Calculated densities for crystals of space group Pm-3m

For 16 crystals of space group Pm-3m, we calculated the densities with revPBE, using VASP. The results are collected in the following table. The column with the mean atomic mass needs no calculation, since the formula alone determines it.

```
crystal  mean atomic mass (u)  density (g/cm³)
Rb                      85.47              1.3
Mg                      24.30              1.4
B                       10.81              2.7
Ba                     137.33              3.4
P                       30.97              3.5
Y                       88.91              4.1
Se                      78.97              5.6
V                       50.94              5.7
Zr                      91.22              6.0
Nb                      92.91              7.6
Pd                     106.42              9.7
Pb                     207.20              9.7
Ru                     101.07             10.5
Ta                     180.95             14.4
Pt                     195.08             17.7
Os                     190.23             18.7
```

Looking at the density column, the values range from 1.3 g/cm³ for Rb up to 18.7 g/cm³ for Os. In most cases, the crystal with the higher density also has the higher mean atomic mass. This does not hold for V and Ba. The density of V is higher (5.7 g/cm³ against 3.4 g/cm³), but its mean atomic mass of 50.94 u is lower than the 137.33 u of Ba. Why is Ba the less dense one when its atoms are heavier? Because the volume per atom of Ba is 67.05 Å³, compared with 14.97 Å³ for V, and this difference outweighs the difference in mass.